## Heat capacity at 300 K, shear modulus, bulk modulus and linear thermal expansion coefficient at 300 K of crystals that contain rhodium

The heat capacity at 300 K, shear modulus, bulk modulus and linear thermal expansion coefficient at 300 K of 18 crystals that contain rhodium were computed with PBEsol in VASP. The table collects the results.

```
crystal       structure  isobaric heat capacity at 300 K (J/(K·mol of atoms))  shear modulus (GPa)  bulk modulus (GPa)  linear thermal expansion at 300 K (×10⁻⁶/K)
TaRh2Ir          P4/mmm                                                    24                  187              315.22                                          6.6
VRh              P4/mmm                                                    25                  108              258.92                                          8.9
Rh2P       antifluorite                                                    23                   96              255.49                                          7.1
ZrRh3        Cu3Au type                                                    25                  124              239.31                                          8.2
BeRh          CsCl type                                                    21                  114              229.09                                          8.7
Pd3Rh        Cu3Au type                                                    25                   78              225.73                                          9.7
Nb3Rh             Pm-3n                                                    24                   93              220.01                                          5.7
Al3PtRhRu          P4mm                                                    23                  100              213.57                                          9.0
GaRh          CsCl type                                                    24                   64              212.04                                         10.8
ZnAlRh2          P4/mmm                                                    23                  104              208.75                                          9.1
Al4NiRh3          Im-3m                                                    23                   49              201.21                                          9.6
Au3Rh        Cu3Au type                                                    26                   32              197.60                                         12.0
LuRh2       cubic Laves                                                    25                   80              184.27                                          8.7
RhSn          NiAs type                                                    24                   46              151.17                                          6.3
Sc3AuRh2          P-3m1                                                    25                   41              138.23                                         11.0
RhSe2              Pa-3                                                    24                   59              135.28                                          7.3
YRh           CsCl type                                                    25                   37              121.86                                          9.5
SrRh2Ge2         I4/mmm                                                    24                   62               98.27                                         11.0
```

The bulk modulus ranges from 98.27 GPa for SrRh2Ge2 to 315.22 GPa for TaRh2Ir. There is a tendency for the bulk modulus to increase with the shear modulus. An exception is SrRh2Ge2. Its shear modulus is higher than that of Au3Rh (62 GPa against 32 GPa), but its bulk modulus is lower: 98.27 GPa against 197.60 GPa.